**Comparing band gaps across crystals that contain strontium**

For 10 crystals that contain strontium, the band gaps were calculated with PBEsol+U. The calculations were done in SIESTA. The table shows the results. These calculations start from structures that had already been relaxed with PBE. Unlike the other values, the mean atomic mass is not a result of the calculations. It is taken from the formula.

```
crystal                    band gap (eV)  mean atomic mass (u)
Ba2SrZr3O9 (Pmm2)                    3.0                  52.0
BaSrHfTiO6 (F-43m)                   2.6                  54.7
Sr2HfTiO6 (I4/m)                     2.9                  49.8
Sr2TiPbO6 (I4/m)                     1.4                  52.6
SrTiO3 (cubic perovskite)            2.2                  36.7
SrTi2PbO6 (P4/mmm)                   2.2                  48.7
Sr2HfTiO6 (Fm-3m)                    2.7                  49.8
Ba2SrTi3O9 (Pm)                      2.5                  43.3
Sr3ZrTi2O9 (P4/mmm)                  2.1                  39.6
SrSnO3 (cubic perovskite)            0.6                  50.9
```

I could not find a clear trend between the mean atomic mass and the band gap in this table. The 3 crystals that contain hafnium have a mean band gap of 2.7 eV. The other crystals have a mean band gap of 2.0 eV.